For 12 crystals that contain antimony, the density of states near the Fermi level and Fermi velocity were computed at the PBE level with Elk 10.4.9. The values are given in the table. The calculations were carried out on structures relaxed with PBEsol. Values of the mean atomic mass were taken from the formula of each crystal rather than from the calculations.

| crystal | DOS within 0.2 eV of the Fermi level (states/eV per atom) | mean atomic mass (u) | mean Fermi velocity (×10⁵ m/s) |
|---|---|---|---|
| CrSb (NiAs type) | 0.579 | 86.9 | 4.54 |
| MnNi2Sb (Heusler) | 0.544 | 73.5 | 4.59 |
| CuSbTe2 (R-3m) | 0.342 | 110.1 | 8.65 |
| InBSbAs (P3m1) | 0.407 | 80.6 | 7.52 |
| CuSbSe2 (R-3m) | 0.237 | 85.8 | 6.29 |
| TiSb (NiAs type) | 0.900 | 84.8 | 2.52 |
| Ir2Sb (antifluorite) | 0.324 | 168.7 | 9.96 |
| GaSb (CsCl type) | 0.526 | 95.7 | 12.68 |
| MoSb (NiAs type) | 0.680 | 108.9 | 3.91 |
| BaSb2 (P6/mmm) | 0.563 | 127.0 | 5.08 |
| CuAgSb2 (P-3m1) | 0.428 | 103.7 | 7.66 |
| Ag3Sb (Cu3Au type) | 0.272 | 111.3 | 11.13 |

The data showed a general tendency for the Fermi velocity to be lower where the density of states near the Fermi level was higher. The tendency did not hold for GaSb compared with CuSbSe2: with a higher density of states near the Fermi level (0.526 states/eV per atom against 0.237 states/eV per atom), GaSb had a higher Fermi velocity, 12.68 ×10⁵ m/s against 6.29 ×10⁵ m/s.